The following values of density of states near the Fermi level and work function were obtained by calculation for 14 films that contain silver. All calculations used PBE as implemented in CP2K. Before these calculations, the structures were relaxed with PBEsol, which is not the method used here.

```
crystal          crystal structure                    film  DOS within 0.2 eV of the Fermi level (states/eV per atom)  work function (eV)
TaCu4Ag2Sn(100)                  –  9 Å, Ta at the surface                                                        0.6                 4.8
SrNiAgAs2(100)               I-4m2                   6.4 Å                                                        0.5                 3.9
LiInAgPd(110)                F-43m                   6.8 Å                                                        0.5                 4.2
Al6Ag(100)                    C2/m                   4.3 Å                                                        0.5                 4.4
CdAg3(0001)               P6_3/mmc                   4.8 Å                                                        0.3                 4.4
AgAu(101)                   P4/mmm                  14.1 Å                                                        0.3                 4.9
CoAg2Sn2(11-20)              P-6m2                   6.6 Å                                                        0.7                 4.4
CoAgSn2(100)                Pmn2_1                   5.8 Å                                                        0.8                 4.1
AgSbTe2(11-20)                R-3m                   6.4 Å                                                        0.4                 4.6
Al2NiAgRu(110)                I4mm                   4.2 Å                                                        0.8                 4.7
ZnAl4Ag2Pd(010)               Amm2                   5.9 Å                                                        0.3                 4.3
Zr2Ag(001)                  I4/mmm                  11.9 Å                                                        1.3                 3.8
AgMo(010)                   P2_1/m                  10.2 Å                                                        0.6                 4.5
AlCuAg2(100)                 I-4m2                   7.7 Å                                                        0.4                 4.4
```

Within this set, the density of states near the Fermi level gives no clear indication of the work function. Among these crystals the work function is largest for AgAu(101) (4.9 eV) and smallest for Zr2Ag(001) (3.8 eV).